Crystals of two elements compared by density of states near the Fermi level and Fermi velocity

The density of states near the Fermi level and Fermi velocity of 9 crystals of two elements were calculated with rVV10, using Quantum ESPRESSO, and are collected in the table. Structural relaxation had been carried out beforehand with PBEsol. The mean atomic mass is not a calculated result. It follows from the formula.

| crystal | DOS within 0.2 eV of the Fermi level (states/eV per atom) | mean atomic mass (u) | mean Fermi velocity (×10⁵ m/s) |
|---|---|---|---|
| TiS (NiAs type) | 0.57 | 39.96 | 2.7 |
| PdRh (P4/mmm) | 1.76 | 104.66 | 3.6 |
| LuTe (NiAs type) | 0.79 | 151.28 | 4.0 |
| W2Mo (Fmmm) | 0.49 | 154.54 | 7.7 |
| PdBi (NiAs type) | 0.48 | 157.70 | 8.6 |
| Al2Pt (antifluorite) | 0.39 | 83.01 | 9.9 |
| ZrN (rock salt) | 0.33 | 52.62 | 10.3 |
| HfN (rock salt) | 0.31 | 96.25 | 10.8 |
| InAg3 (P-3m1) | 0.29 | 109.61 | 11.0 |

The highest Fermi velocity belongs to InAg3 (11.0 ×10⁵ m/s) and the lowest to TiS (2.7 ×10⁵ m/s). There is a general tendency for the Fermi velocity to decrease as the density of states near the Fermi level increases. Compare PdRh with TiS: the density of states near the Fermi level is 1.76 states/eV per atom and 0.57 states/eV per atom respectively, so PdRh has the higher density of states near the Fermi level, yet its Fermi velocity is higher (3.6 ×10⁵ m/s against 2.7 ×10⁵ m/s).